Crystals that contain silicon: computed band gap and effective hole mass

Below you find the band gap and effective hole mass for 6 crystals that contain silicon. The numbers are calculated values. We used SCAN in GPAW. Before these calculations, the structures had been relaxed with r2SCAN. Mean atomic mass comes straight from the chemical formula, not from the calculations.

| crystal | structure | band gap (eV) | hole mass (mₑ) | mean atomic mass (u) |
|---|---|---|---|---|
| Si2N2O | Cmc2_1 | 5.612 | 2.4 | 20.0 |
| Si3SnO8 | P3m1 | 3.883 | 2.2 | 27.6 |
| Si11Ge | C2 | 0.812 | 0.2 | 31.8 |
| Zr3SiO8 | Immm | 3.041 | 1.7 | 35.8 |
| SiSn3O8 | Immm | 2.207 | 1.4 | 42.7 |
| Hf3SiO8 | Immm | 3.306 | 1.7 | 57.6 |

Si2N2O has the largest effective hole mass in the table, at 2.4 mₑ. Si11Ge has the smallest effective hole mass, at 0.2 mₑ. Crystals with a larger effective hole mass tend to have a larger band gap as well.